Using r2SCAN as implemented in VASP, we computed the band gaps of 10 crystals that contain oxygen. The table below summarizes these values. All structures had previously been relaxed with rev-vdW-DF2, a different method from the one used for the properties. No calculation is needed for the mean atomic mass, which follows from the formula of each crystal.

| crystal | band gap (eV) | mean atomic mass (u) |
|---|---|---|
| LiH2NO3 (P2_1/c) | 3.15 | 10.14 |
| ZnGeO2 (P4/nmm) | 1.71 | 42.50 |
| MgSn2O3 (P4mm) | 1.43 | 51.62 |
| Cr2SnPbO6 (P4mm) | 0.00 | 52.59 |
| NiO (P4/nmm) | 0.00 | 37.35 |
| TiGeO4 (P-4m2) | 2.47 | 30.75 |
| GeO (Cmc2_1) | 2.13 | 44.31 |
| WGeO4 (P4/mmm) | 0.00 | 53.41 |
| Cr2GePbO6 (P4mm) | 0.00 | 47.98 |
| CoRuSb2O6 (P4mm) | 0.00 | 49.95 |

The band gap and the mean atomic mass largely run against each other, so a larger band gap mostly comes with a lower mean atomic mass. The trend does not hold for MgSn2O3 and NiO. Although the band gap of MgSn2O3, 1.43 eV, is larger than that of NiO, 0.00 eV, its mean atomic mass is higher, at 51.62 u against 37.35 u.